Calculated density of states near the Fermi level, distance to the site's neighbours and change in volume per atom of point defects in crystals that contain niobium

For 10 point defects in crystals that contain niobium, we collect here the density of states near the Fermi level, distance to the site's neighbours and change in volume per atom as obtained from PBEsol calculations carried out in Quantum ESPRESSO.

<table>
<tr><th>crystal</th><th>crystal structure</th><th>defect</th><th>DOS within 0.4 eV of the Fermi level (states/eV per atom)</th><th>mean distance to neighbours (Å)</th><th>change in volume (%)</th></tr>
<tr><td>ZrNb5CN5</td><td>P3m1</td><td>20% O</td><td>0.28</td><td>2.30</td><td>0.51</td></tr>
<tr><td>TiNbN2</td><td>I4_1/amd</td><td>6.25% S</td><td>0.43</td><td>2.38</td><td>3.49</td></tr>
<tr><td>Ti3Nb2N5</td><td>I4/mmm</td><td>20% P</td><td>0.44</td><td>2.50</td><td>15.02</td></tr>
<tr><td>ZrNbO4</td><td>P-4m2</td><td>Ta-doped, cell of 24 atoms</td><td>0.65</td><td>1.93</td><td>−0.44</td></tr>
<tr><td>Hf2TaNbC4</td><td>P2/m</td><td>25% B</td><td>0.26</td><td>2.29</td><td>2.32</td></tr>
<tr><td>Nb2CN</td><td>P-6m2</td><td>5.56% Sb</td><td>0.47</td><td>2.42</td><td>1.60</td></tr>
<tr><td>NbSi2</td><td>P6_222</td><td>16.7% V</td><td>0.34</td><td>2.65</td><td>−2.03</td></tr>
<tr><td>NbC</td><td>rock salt</td><td>25% Si</td><td>0.44</td><td>2.31</td><td>12.57</td></tr>
<tr><td>NbGa3</td><td>I4/mmm</td><td>20% Mo</td><td>0.25</td><td>2.78</td><td>−0.91</td></tr>
<tr><td>TaNb5N6</td><td>P-6m2</td><td>6.67% Ti</td><td>0.22</td><td>2.20</td><td>−0.62</td></tr>
</table>

Among these crystals, NbGa3 with 20% Mo has the largest distance to the site's neighbours, at 2.78 Å, while Ta-doped ZrNbO4 has the smallest, at 1.93 Å. The distance to the site's neighbours does not follow the change in volume per atom in any recognizable way across these crystals.